Minimum direct gaps of crystals that contain zinc

The minimum direct gaps of 14 crystals that contain zinc were calculated with HSE03. The program was the unnamed code. The results are in the table. The structures used here come from an earlier relaxation with PBEsol. The mean atomic mass is not a calculated result. It follows from the formula.

| crystal | minimum direct gap (eV) | mean atomic mass (u) |
|---|---|---|
| ZnCdHg4Se6 (Cm) | 0.31 | 121 |
| MgZnBi4O12 (Pm) | 0.79 | 62 |
| MgZnHgO3 (P3m1) | 0.80 | 56 |
| Mg7ZnSe8 (Cmmm) | 1.99 | 54 |
| ZnCdO2 (Pmn2_1) | 1.41 | 52 |
| ZnCdO2 (P3m1) | 1.28 | 52 |
| MgZnCdO3 (Cm) | 2.19 | 42 |
| ZnGa2O4 (spinel) | 4.32 | 38 |
| Mg2Zn3CdO6 (P3m1) | 2.78 | 38 |
| ScZnGaO4 (R3m) | 3.97 | 35 |
| Mg3Zn2CdO6 (P3m1) | 2.06 | 34 |
| Mg7ZnS8 (Cmmm) | 3.00 | 31 |
| Mg3ZnO4 (R-3m) | 4.96 | 25 |
| Mg7ZnO8 (Cmmm) | 5.53 | 23 |

Crystals with a higher mean atomic mass mostly have a smaller minimum direct gap. Compare ZnGa2O4 and Mg3Zn2CdO6. The mean atomic mass is higher for ZnGa2O4, 38 u against 34 u. Still, the minimum direct gap of ZnGa2O4 is larger, 4.32 eV against 2.06 eV. Of all the crystals, Mg7ZnO8 has the largest minimum direct gap. It is 5.53 eV. At the other end stands ZnCdHg4Se6, with 0.31 eV.